Crystals of space group Immm that contain oxygen: volume per atom and density

Below are the volume per atom and density of 14 crystals of space group Immm that contain oxygen. All values were calculated with PBE using VASP 6.6.1.

\begin{tabular}{lrr}
\hline
crystal & volume per atom (Å³) & density (g/cm³) \\
\hline
CaAlO & 22.14 & 2.1 \\
SiO2 & 9.25 & 3.6 \\
Al2O3 & 9.19 & 3.7 \\
As2O & 19.17 & 4.8 \\
Zn5O2 & 16.68 & 5.1 \\
Ga2SnO2 & 16.45 & 5.9 \\
FeO & 10.00 & 6.0 \\
Ge3SnO8 & 10.47 & 6.1 \\
TiRu3O8 & 10.74 & 6.2 \\
Cd3SnO & 24.76 & 6.3 \\
BaZr2O3 & 14.88 & 6.8 \\
SnO2 & 11.38 & 7.3 \\
Hf3SiO8 & 11.47 & 8.3 \\
Au2S2O & 15.73 & 10.0 \\
\hline
\end{tabular}

The volume per atom ranges from 9.19 Å³ for Al2O3 up to 24.76 Å³ for Cd3SnO. Across these crystals, the density does not follow the volume per atom in any obvious direction. The density follows directly from two numbers: the mean atomic mass in u and the volume per atom in Å³. Their ratio, times 1.6605, is the density in g/cm³.